**The longitudinal speed of sound and elastic constant C12 of crystals of space group P-3m1**

For 9 crystals of space group P-3m1, we calculated the longitudinal speed of sound and elastic constant C12 with PET-MAD-S 1.6 in UPET, and the results are listed in the table.

| crystal | longitudinal speed of sound (km/s) | C12 (GPa) |
|---|---|---|
| BaCd2Sb2 | 3.3 | 22 |
| BaCd2As2 | 3.7 | 26 |
| BaCd2P2 | 4.2 | 29 |
| Mg2PbSe3 | 4.3 | 35 |
| SnP | 3.6 | 37 |
| CaAg2S2 | 4.2 | 51 |
| TiAl5 | 6.2 | 67 |
| Nb4Ru2CN | 5.9 | 118 |
| Hf2VN3 | 6.1 | 154 |

As a rule, the crystals with a higher longitudinal speed of sound also have a higher elastic constant C12, though the rule is not strict. The tendency does not hold everywhere. Take BaCd2P2 and SnP: BaCd2P2 has the higher longitudinal speed of sound, 4.2 km/s against 3.6 km/s, but its elastic constant C12 of 29 GPa is lower than the 37 GPa of SnP. Averaged over the 3 crystals that contain cadmium, the longitudinal speed of sound is 3.7 km/s, compared with 5.0 km/s for the remaining ones.